# Maximum atomic spin moment, density of states near the Fermi level and work function across films that contain silver

Table below has 7 films that contain silver. Columns: maximum atomic spin moment, density of states near the Fermi level and work function. All values calculated with LDA in SIESTA. Crystal structures: relaxed with PBEsol first. The values here were calculated on those.

| crystal | crystal structure | film | max. spin moment of an atom (μB) | DOS within 0.2 eV of the Fermi level (states/eV per atom) | work function (eV) |
|---|---|---|---|---|---|
| Ni2Ag3Pt3(111) | – | 9 Å, Pt at the surface | 0.53 | 1.3 | 5.934 |
| Al2CoAg(110) | P4/mmm | 6.1 Å | 0.21 | 0.8 | 4.781 |
| NiAgAu(0001) | – | 14 Å, Ni at the surface | 0.55 | 1.3 | 4.692 |
| TiAg3(111) | Cu3Au type | 4.7 Å | 1.02 | 1.2 | 4.583 |
| Al13Co6Ni3Ag2Ir6(110) | – | 8 Å, Ag at the surface | 0.95 | 0.6 | 4.454 |
| CoAg(11-20) | WC type | 8.0 Å | 1.74 | 1.1 | 4.310 |
| Ba2CoAg2Se2O2(100) | I4/mmm | 6.0 Å | 1.92 | 0.4 | 3.610 |

Most crystals here follow one pattern. The larger the work function, the smaller the maximum atomic spin moment. A few break it. Compare Ni2Ag3Pt3(111) and Al2CoAg(110). Ni2Ag3Pt3(111) has the larger work function, 5.934 eV against 4.781 eV. But its maximum atomic spin moment is larger, 0.53 μB against 0.21 μB.